# The mean nearest-neighbour distance and minimum direct gap of films with (100) faces that contain antimony

In the table I have put together the mean nearest-neighbour distance and minimum direct gap of 13 films with (100) faces that contain antimony. I calculated every value myself in VASP at the PBEsol level.

```
crystal          crystal structure                    film  mean nearest-neighbour distance (Å)  minimum direct gap (eV)
Cs5Sr2Sb3(100)              I4/mmm                   5.9 Å                               3.5571                      0.5
GaIn2Sb3(100)                I-4m2                   9.0 Å                               2.7361                      0.5
AlGa2Sb3(100)                 Imm2                   8.7 Å                               2.6457                      0.7
Ga5Sb4As(100)                  I-4                  14.3 Å                               2.5915                      0.8
In3SbP2(100)                 I-4m2                   4.3 Å                               2.5366                      1.0
Al5Sb3As2(100)               I-4m2                   4.2 Å                               2.5052                      1.2
AlIn2SbP2(100)                Imm2                   4.2 Å                               2.4518                      1.4
LaZnSbO(100)                     –  8 Å, Sb at the surface                               2.4440                      0.5
AlGa2SbAs2(100)               Imm2                   4.1 Å                               2.4429                      1.0
Al6SbAs2P3(100)                 C2                  12.0 Å                               2.3975                      0.8
CuSbS2(100)                   Pnma                   9.0 Å                               2.3334                      0.7
CoSbS(100)                  Pmn2_1                   3.6 Å                               2.2384                      0.3
BSbO4(100)                     I-4                   4.8 Å                               1.5034                      3.4
```

Of all the crystals in the table, BSbO4(100) has the largest minimum direct gap (3.4 eV) and CoSbS(100) the smallest (0.3 eV). As far as this table shows, the minimum direct gap does not follow the mean nearest-neighbour distance in any obvious way.